Using the unnamed code with PBE, the volume per atom and density were calculated for 9 crystals that contain boron, and the results are gathered in the table. The mean atomic mass in the table requires no calculation, since it follows from the formula.

```
crystal   structure  volume per atom (Å³)  density (g/cm³)  mean atomic mass (u)
BSe3     Cu3Au type                 18.47             5.57                  61.9
CaB       CsCl type                 17.39             2.43                  25.4
Zr2B         P6/mmm                 17.06             6.27                  64.4
B2SbP3         P6mm                 15.37             4.25                  39.4
Y2ZnB4       P4/mmm                 13.64             4.98                  40.9
Si3B2        P6/mmm                 12.43             2.83                  21.2
AlOsB          I4mm                 11.60            10.88                  76.0
TiB4          P-43m                 10.53             2.87                  18.2
BN             Aem2                  5.95             3.46                  12.4
```

Among these crystals, AlOsB has the highest density at 10.88 g/cm³, while CaB has the lowest at 2.43 g/cm³. Broadly, crystals with a higher mean atomic mass also tend to have a higher density. CaB does not fit this tendency: its mean atomic mass is higher than that of BN (25.4 u against 12.4 u), yet its density is lower (2.43 g/cm³ against 3.46 g/cm³). Density is mean atomic mass divided by volume per atom, so CaB can be less dense than BN despite its heavier atoms. Those atoms simply take up more room, at 17.39 Å³ per atom compared with 5.95 Å³.